For 17 crystals that contain indium, the mean nearest-neighbour distance, bulk modulus and Young's modulus were calculated with the unnamed plane-wave code at the PBE level. The results are given in the table.

| crystal | mean nearest-neighbour distance (Å) | bulk modulus (GPa) | Young's modulus (GPa) |
|---|---|---|---|
| GaIn4P5 (I-4m2) | 2.53 | 62.1 | 86.02 |
| GaIn4Sb5 (I-4m2) | 2.83 | 37.9 | 51.92 |
| Sc3Ga2InN6 (C2/m) | 2.17 | 184.1 | 296.92 |
| LiInAg6O4 (R-3m) | 2.05 | 61.2 | 8.99 |
| Al2In2AsP3 (Cmm2) | 2.46 | 67.3 | 92.47 |
| Al3GaIn2P6 (Cm) | 2.41 | 73.2 | 104.31 |
| In2AsP (P-4m2) | 2.62 | 53.6 | 70.56 |
| In8TeSeS6 (Cm) | 2.58 | 15.9 | 31.37 |
| InBSbP (R3m) | 2.21 | 68.8 | 109.47 |
| ScAl2InO6 (R3) | 1.94 | 173.6 | 241.60 |
| AlIn2As2N (Imm2) | 2.35 | 72.1 | 78.69 |
| Sc3Ga2InN6 (R3) | 2.03 | 140.4 | 148.61 |
| Sc3AlInN5 (R3m) | 2.22 | 197.9 | 298.03 |
| Y2Al3In3N8 (Cmm2) | 2.05 | 136.2 | 123.24 |
| Sc3InN4 (Cmmm) | 2.25 | 188.8 | 310.22 |
| Al3In3Bi3As2P (Cm) | 2.57 | 43.9 | 58.96 |
| In3AsN2 (I-4m2) | 2.30 | 86.2 | 74.97 |

Crystals with a larger mean nearest-neighbour distance tend to have a lower bulk modulus. In3AsN2 goes against this: its mean nearest-neighbour distance is larger than that of LiInAg6O4 (2.30 Å against 2.05 Å), yet its bulk modulus is higher (86.2 GPa against 61.2 GPa). For LiInAg6O4 and Sc3Ga2InN6 (R3), the mean nearest-neighbour distance is nearly identical (2.05 Å and 2.03 Å), but the bulk modulus differs markedly (61.2 GPa and 140.4 GPa).